Calculated electron affinity, minimum direct gap, surface energy and ionisation energy for films that contain tellurium

Calculated electron affinity, minimum direct gap, surface energy and ionisation energy for 8 films that contain tellurium (HSE06, the unnamed code).

| crystal | crystal structure | film | electron affinity (eV) | minimum direct gap (eV) | surface energy (J/m²) | ionisation energy (eV) |
|---|---|---|---|---|---|---|
| Ga2GeTe(110) | I-42d | 12.6 Å | 3.8 | 1.305 | 0.559 | 4.940 |
| Pb5Te3Se2(11-20) | R-3m | 8.9 Å | 3.6 | 1.541 | 0.233 | 5.040 |
| Ag2SnTe2Se(010) | Cmc2_1 | 13.4 Å | 4.4 | 0.999 | 0.098 | 5.383 |
| ZnInAsTe(11-20) | R3m | 10.7 Å | 4.0 | 1.492 | 0.415 | 5.476 |
| Al2CuAgTe4(100) | I-42m | 9.1 Å | 4.1 | 1.498 | 0.745 | 5.572 |
| Ag2GeTeS2(100) | Imm2 | 6.2 Å | 4.3 | 1.717 | 0.286 | 5.802 |
| ZnBeTe2(110) | I-42d | 4.1 Å | 2.6 | 3.478 | 0.265 | 6.101 |
| Mg2Cd3Te3Se2(010) | Cm | 8.9 Å | 3.5 | 2.648 | 0.300 | 6.143 |

Mg2Cd3Te3Se2(010) has the highest ionisation energy, at 6.143 eV. Ga2GeTe(110) has the lowest, at 4.940 eV. There is a general tendency here for a larger minimum direct gap to go with a higher ionisation energy. The trend fails for Pb5Te3Se2(11-20) and ZnInAsTe(11-20). Although the minimum direct gap of Pb5Te3Se2(11-20) is larger (1.541 eV, against 1.492 eV), its ionisation energy is lower, at 5.040 eV against 5.476 eV.